The 17 crystals that contain zinc in the table were treated with PET-OMat-S in UPET, and their Young's modulus and bulk modulus are given as calculated.

```
crystal	Young's modulus (GPa)	bulk modulus (GPa)
Ta3ZnGa (Cmmm)	244.21	175.81
Zn2SiSnN4 (Pc)	215.14	155.50
Zn3Si2GeC3S3 (P31m)	181.76	116.93
Zr2VZn3 (R-3m)	101.98	96.82
Zn2Ge2As3P (C2)	98.95	61.82
Sc3Zn (Cu3Au type)	77.80	55.70
TiMnZnPb (Pmm2)	68.73	67.82
MgZn2CdSe2S2 (P2)	59.32	54.57
LiZn3Ag4 (Im-3m)	58.38	76.79
Mg2ZnCdS4 (Pm)	57.08	56.65
Ca3Zn6Bi2As3P (P31m)	55.16	47.53
Zn7Hg2Te6S3 (Cm)	53.23	44.71
ZnCdHg2S4 (P3m1)	51.18	53.86
ZnIn2Se2S2 (Cmm2)	51.01	37.19
Zn5HgTe6 (Pm)	48.60	40.69
ZnCd2HgSe2S2 (Pm)	48.14	48.75
Zn2HgPbTe4 (Cm)	23.29	23.12
```

Among these crystals, the bulk modulus is highest for Ta3ZnGa (175.81 GPa) and lowest for Zn2HgPbTe4 (23.12 GPa). Crystals with a higher bulk modulus tend to have a higher Young's modulus as well. Compared with Sc3Zn, LiZn3Ag4 has a higher bulk modulus (76.79 GPa against 55.70 GPa) but a lower Young's modulus (58.38 GPa against 77.80 GPa), contrary to the trend.